The density of states near the Fermi level and degree of spin polarisation near the Fermi level of the 10 crystals that contain silicon in the following table are calculated values, obtained with r2SCAN as implemented in VASP. Before these calculations, all structures were relaxed with PBEsol.

\begin{tabular}{lrrr}
\hline
crystal & structure & DOS within 0.2 eV of the Fermi level (states/eV per atom) & degree of spin polarisation (\%) \\
\hline
Hf3Co3SiGe2 & P-62m & 0.507 & 14.1 \\
Gd2SiGe & Amm2 & 0.520 & 18.7 \\
CaZrMn4Si4 & C2/m & 0.495 & 22.5 \\
CrMoSi2 & P2\_1 & 0.512 & 24.7 \\
CoRuSi2 & P2\_1 & 0.102 & 25.5 \\
CrFeSiGe & P2\_1 & 0.646 & 29.7 \\
NiMoSi & half-Heusler & 0.466 & 33.3 \\
Co3PtSi4 & Amm2 & 0.306 & 45.6 \\
MnFe2Si & Heusler & 0.907 & 99.4 \\
VPtSi & half-Heusler & 0.616 & 100.0 \\
\hline
\end{tabular}

No consistent pattern links the degree of spin polarisation near the Fermi level to the density of states near the Fermi level among the crystals listed. For the 3 crystals that contain cobalt, the mean density of states near the Fermi level comes to 0.305 states/eV per atom, and for the others to 0.595 states/eV per atom. The density of states near the Fermi level is highest for MnFe2Si, at 0.907 states/eV per atom, and lowest for CoRuSi2, at 0.102 states/eV per atom.